For this screening we calculated the density, volume per atom and band gap of 15 crystals that contain tellurium using r2SCAN+D3(BJ) as implemented in VASP, and the results are collected in the table. One column, the mean atomic mass, is simply worked out from the formula rather than calculated.

| crystal | structure | mean atomic mass (u) | density (g/cm³) | volume per atom (Å³) | band gap (eV) |
|---|---|---|---|---|---|
| Hf3Te2 | I4/mmm | 158.1 | 10.718 | 24.501 | 0.0 |
| Bi6Te7Se2 | C2/m | 153.7 | 7.550 | 33.799 | 0.8 |
| Pt3SnTe8 | C2/m | 143.7 | 9.074 | 26.302 | 0.0 |
| Pt2TeSe3 | P-3m1 | 125.8 | 9.679 | 21.578 | 0.0 |
| HfNb2Te6 | P-31m | 125.5 | 7.513 | 27.747 | 0.0 |
| SbTeI | P2_1/c | 125.4 | 5.502 | 37.852 | 1.1 |
| In2Te3 | Cmc2_1 | 122.5 | 5.972 | 34.057 | 0.5 |
| ZrSn3Te8 | Cm | 122.3 | 6.284 | 32.331 | 0.0 |
| Sb2Te2Se | Cm | 115.5 | 6.189 | 31.002 | 0.2 |
| VW3Te4S4 | Pm | 103.4 | 7.795 | 22.031 | 0.0 |
| Sb4As2TeSe3 | Cm | 100.1 | 6.043 | 27.517 | 0.0 |
| AlGeTe3 | P-31m | 96.5 | 5.388 | 29.738 | 1.4 |
| ZrHfTeSeS2 | Cm | 90.1 | 5.869 | 25.485 | 0.0 |
| BeTe | P-3m1 | 68.3 | 4.839 | 23.439 | 2.2 |
| TeCl4 | I4_1/amd | 53.9 | 3.054 | 29.291 | 3.3 |

Hf3Te2 stands out with the highest density in the table (10.718 g/cm³), and TeCl4 has the lowest density (3.054 g/cm³). Sorting the table by mean atomic mass shows that the density mostly increases along with it, in the sense that a higher mean atomic mass tends to go with a higher density.

Compare SbTeI with VW3Te4S4: the mean atomic mass is higher for SbTeI (125.4 u against 103.4 u), while the density is lower (5.502 g/cm³ against 7.795 g/cm³). Why is SbTeI less dense than VW3Te4S4 when its atoms are heavier? Each atom takes up more room (37.852 Å³ against 22.031 Å³), and that outweighs the extra mass.